# Computed minimum direct gaps for crystals that contain tin

Calculations with HSE06 in VASP provided the minimum direct gaps of 11 crystals that contain tin, which are listed in the table below. The crystal structures used in these calculations had previously been relaxed with PBE. Unlike the other columns, the mean atomic mass is obtained from the formula rather than from the calculations.

```
crystal     structure  minimum direct gap (eV)  mean atomic mass (u)
Ba3Ti2SnO9     P4/mmm                    3.276                 51.36
Cd2SnO4          Pbam                    1.891                 58.22
Si4GeSn          Imm2                    0.979                 50.61
SnF2         P4_12_12                    4.959                 52.24
VAlSn2O8          I-4                    2.808                 36.94
Si2Sn            P3m1                    0.594                 58.29
Cu4SnP10          R3m                    1.572                 45.51
RbNaSn2I6      P4/mmm                    0.953                110.73
K2SnCl6        P2_1/c                    4.218                 45.51
SnSiO4            I-4                    5.170                 35.13
Ge4SnTe5       I4/mmm                    0.327                104.72
```

The table shows a tendency for the minimum direct gap to be smaller in crystals whose mean atomic mass is higher. The comparison of SnF2 with Cu4SnP10 departs from the trend: the mean atomic mass is 52.24 u for SnF2 and 45.51 u for Cu4SnP10, but the minimum direct gap is 4.959 eV and 1.572 eV, so SnF2 has the larger value.

The trend also fails for Cd2SnO4 relative to Si4GeSn. Although the mean atomic mass of Cd2SnO4, at 58.22 u, is higher than the 50.61 u of Si4GeSn, the minimum direct gap of Cd2SnO4 is larger, with 1.891 eV compared with 0.979 eV. Of all entries, SnSiO4 shows the largest minimum direct gap and Ge4SnTe5 the smallest, with values of 5.170 eV and 0.327 eV.